For 11 crystals that contain oxygen, the elastic constant C12 and band gap listed in the table are results of calculations carried out with Quantum ESPRESSO 7.5 at the WC level.

```
crystal         structure  C12 (GPa)  band gap (eV)
SiO2               P3_121          4          5.736
SrHfO3   cubic perovskite         75          3.775
SrZrO3   cubic perovskite         75          3.302
SrSnO3   cubic perovskite         81          1.258
RbAlO2              Fd-3m         84          3.355
CsAlO2              Fd-3m         84          4.365
KAlO2               Fd-3m         86          2.947
Ag2O                Pn-3m         89          0.000
SrTiO3   cubic perovskite        104          1.853
Au2O                Pn-3m        118          0.000
TiGeO3   cubic perovskite        125          1.999
```

On the whole, the elastic constant C12 and the band gap move in opposite directions: where the elastic constant C12 is higher, the band gap is usually smaller. One departure from the trend concerns CsAlO2 and SrZrO3. Although the elastic constant C12 of CsAlO2 is higher, at 84 GPa compared with 75 GPa, its band gap is larger, 4.365 eV against 3.302 eV. The elastic constant C12 spans the range from 4 GPa for SiO2 to 125 GPa for TiGeO3.